### Longitudinal speed of sound and volume per atom of crystals of two elements

The following table holds calculated values. It gives the longitudinal speed of sound and volume per atom for 16 crystals of two elements. The calculations used optB88-vdW in CP2K. The mean atomic mass is not a result of the calculations. It follows from the formula of each crystal.

| crystal | longitudinal speed of sound (km/s) | volume per atom (Å³) | mean atomic mass (u) |
|---|---|---|---|
| PtS2 (Pa-3) | 4.856 | 17.44 | 86.40 |
| InNi (CsCl type) | 4.255 | 15.83 | 86.76 |
| HfC (rock salt) | 6.240 | 12.51 | 95.25 |
| TaP (I4_1md) | 5.688 | 15.98 | 105.96 |
| TaP (rock salt) | 5.182 | 16.31 | 105.96 |
| TaAs (I4_1md) | 4.916 | 17.80 | 127.94 |
| YZn (CsCl type) | 4.330 | 22.74 | 77.14 |
| HfZn (CsCl type) | 3.947 | 18.02 | 121.94 |
| HfRu (CsCl type) | 4.912 | 16.94 | 139.78 |
| TaSe2 (Pa-3) | 4.277 | 22.03 | 112.96 |
| AuSi (NiAs type) | 3.457 | 18.63 | 112.53 |
| TaN (NiAs type) | 6.331 | 10.81 | 97.48 |
| HfN (rock salt) | 5.903 | 11.59 | 96.25 |
| ScPt3 (Cu3Au type) | 4.488 | 16.09 | 157.55 |
| LiAu2 (CdI2 type) | 3.046 | 16.49 | 133.63 |
| SiC (zinc blende) | 12.180 | 10.48 | 20.05 |

In most cases, the crystal with the larger volume per atom has the lower longitudinal speed of sound. Compare TaAs with InNi. The volume per atom is larger for TaAs (17.80 Å³ against 15.83 Å³). The longitudinal speed of sound is higher for TaAs (4.916 km/s against 4.255 km/s). This runs against the tendency. The highest longitudinal speed of sound belongs to SiC. The lowest longitudinal speed of sound belongs to LiAu2.